# Calculated mean nearest-neighbour distance and minimum direct gap of crystals of three elements

The table lists 10 crystals of three elements with their mean nearest-neighbour distance and minimum direct gap, all calculated with r2SCAN in VASP.

```
crystal	mean nearest-neighbour distance (Å)	minimum direct gap (eV)
LiAlO2 (I4_1/amd)	1.8934	7.47
Zr3HfO8 (P-4m2)	2.0712	4.69
LaTaO4 (Cmc2_1)	2.0242	3.93
ZnGe2O5 (P-1)	1.8164	2.91
Mg3Te2Se (Imm2)	2.6529	2.82
YAl5N6 (P4/mmm)	1.9675	1.05
K4ZnBi2 (C222_1)	3.1678	0.88
CsAuI3 (I4/mmm)	2.9645	0.83
Al4SbP3 (Amm2)	2.4078	0.81
AlGa5Sb6 (Cm)	2.6548	0.42
```

On the whole, the minimum direct gap falls as the mean nearest-neighbour distance rises: where the mean nearest-neighbour distance is larger, the minimum direct gap tends to be smaller. Zr3HfO8 and ZnGe2O5 go the other way. Although the mean nearest-neighbour distance of Zr3HfO8 is larger (2.0712 Å versus 1.8164 Å), its minimum direct gap of 4.69 eV is larger than the 2.91 eV found for ZnGe2O5.

K4ZnBi2 and Al4SbP3 also go against the trend. K4ZnBi2 has the larger mean nearest-neighbour distance (3.1678 Å against 2.4078 Å), yet its minimum direct gap is larger (0.88 eV against 0.81 eV). The mean nearest-neighbour distance ranges from 1.8164 Å for ZnGe2O5 up to 3.1678 Å for K4ZnBi2.